Results for crystals that contain nickel: volume per atom and band gap on the k-point mesh

The following table holds calculated values of the volume per atom and band gap on the k-point mesh for 11 crystals that contain nickel. The calculations were done with PBE+U in VASP. A gap below 0.1 eV counts as zero. The column with the mean atomic mass is given by the formula alone and is not a calculated result.

| crystal | structure | volume per atom (Å³) | gap on the k-point mesh (eV) | mean atomic mass (u) |
|---|---|---|---|---|
| SmV4Ni3O12 | C2/m | 10.44 | 0.0 | 36 |
| Ca2NiMoO6 | Fm-3m | 11.97 | 2.6 | 33 |
| Sr2NdNi3O8 | P4/mmm | 12.51 | 0.0 | 45 |
| Sr5Cr3Ni2O14 | C2/m | 13.33 | 0.8 | 39 |
| BaHfNi2O6 | R-3c | 14.97 | 0.0 | 53 |
| NaSrNiO3 | Cmce | 15.01 | 2.1 | 36 |
| EuNi3Ge2 | P6/mmm | 15.88 | 0.0 | 79 |
| Cs4Fe3NiF12 | Im-3m | 16.04 | 3.5 | 49 |
| K2Ni3PdO6 | C2/m | 16.34 | 1.6 | 38 |
| GdAl2Ga2Ni | Cmcm | 17.58 | 0.0 | 68 |
| EuTmNiAs2 | P6_3mc | 22.12 | 0.0 | 106 |

Where the mean atomic mass is higher, the volume per atom is mostly larger too. An exception is seen with BaHfNi2O6 and K2Ni3PdO6: BaHfNi2O6 has the higher mean atomic mass (53 u against 38 u), yet its volume per atom (14.97 Å³) is smaller than that of K2Ni3PdO6 (16.34 Å³). Averaged over the 7 crystals that contain oxygen, the volume per atom comes to 13.51 Å³. The other crystals give a mean of 17.91 Å³. The largest volume per atom in the table is found for EuTmNiAs2 (22.12 Å³), and the smallest for SmV4Ni3O12 (10.44 Å³). It should be kept in mind that these calculations do not establish whether every crystal listed can be made. Some are known only on paper.